Maximum zone-centre phonon frequency without LO shift, effective hole mass and mean nearest-neighbour distance of crystals that contain aluminium

For 7 crystals that contain aluminium, the maximum zone-centre phonon frequency without LO shift, effective hole mass and mean nearest-neighbour distance were computed at the rVV10 level with the unnamed plane-wave code. The results are collected in the table.

| crystal | max. phonon at Γ, no LO shift (cm⁻¹) | hole mass (mₑ) | mean nearest-neighbour distance (Å) |
|---|---|---|---|
| RbKAl2H8 (Cmmm) | 1788 | 0.94 | 1.8991 |
| Al3B4N7 (Cm) | 1277 | 1.37 | 1.5304 |
| AlB2PN2 (Cm) | 1156 | 1.24 | 1.6021 |
| AlB5P6 (P-62m) | 974 | 0.69 | 1.9070 |
| AlB5As6 (P-62m) | 829 | 0.54 | 2.0080 |
| RbKAl2Cl8 (Cmmm) | 381 | 3.13 | 2.5269 |
| RbKAl2Br8 (Cmmm) | 300 | 2.48 | 2.7263 |

The mean nearest-neighbour distance is mostly smaller where the maximum zone-centre phonon frequency without LO shift is higher. Against this trend, the mean nearest-neighbour distance of RbKAl2H8 (1.8991 Å) is larger than that of Al3B4N7 (1.5304 Å), even though the maximum zone-centre phonon frequency without LO shift of RbKAl2H8 (1788 cm⁻¹) is higher than that of Al3B4N7 (1277 cm⁻¹).